Each row gives one of 9 crystals of space group P4/nmm that contain bismuth. The columns hold the lattice parameter a and formation energy, as calculated with r2SCAN in VASP.

| crystal | a (Å) | formation energy (eV/atom) |
|---|---|---|
| La4BiSbO4 | 4.062 | -2.99 |
| Lu2BiN | 4.440 | -1.45 |
| CuBiSeO | 3.917 | -0.74 |
| KZnBi | 4.752 | -0.35 |
| CsZnBi | 4.919 | -0.34 |
| RbZnBi | 4.838 | -0.34 |
| NaZnBi | 4.527 | -0.28 |
| MgInBi | 4.921 | -0.14 |
| InAuBi | 4.817 | -0.12 |

The formation energy is highest for InAuBi, with -0.12 eV/atom. It is lowest for La4BiSbO4, with -2.99 eV/atom. Sorting by formation energy roughly sorts by lattice parameter a in the same direction. The match is not exact. InAuBi and CsZnBi do not fit the tendency. The formation energy is -0.12 eV/atom for InAuBi and -0.34 eV/atom for CsZnBi. The lattice parameter a is 4.817 Å for InAuBi and 4.919 Å for CsZnBi, so the lattice parameter a of InAuBi is smaller.